The table below lists the density and shear modulus of 11 crystals that contain copper, as calculated with PET-OMat-S in UPET 0.3.1.

| crystal | density (g/cm³) | shear modulus (GPa) |
|---|---|---|
| ZnGaCuS3 (Cm) | 4.183 | 34.41 |
| Al4CuAg (Cmmm) | 4.309 | 36.30 |
| MnCuB8 (C2/m) | 4.360 | 125.41 |
| Tl2CuAgSn4P8 (C2) | 5.330 | 26.31 |
| ScIn2Cu3O6 (C2/m) | 5.596 | 44.50 |
| Al2CoCu (Pmc2_1) | 5.760 | 49.36 |
| AlNiCu (half-Heusler) | 5.761 | 11.24 |
| Cu7Pd (Fm-3m) | 9.275 | 49.70 |
| TiTaCu2 (P4/mmm) | 10.032 | 39.90 |
| Zr2CuPt (P4/mmm) | 10.115 | 26.55 |
| CuPd2Rh3 (P-62m) | 11.390 | 62.07 |

No clear relation between shear modulus and density is apparent in this table. A comparison of Al2CoCu and Cu7Pd shows that a similar shear modulus (49.36 GPa, 49.70 GPa) does not imply a similar density (5.760 g/cm³, 9.275 g/cm³).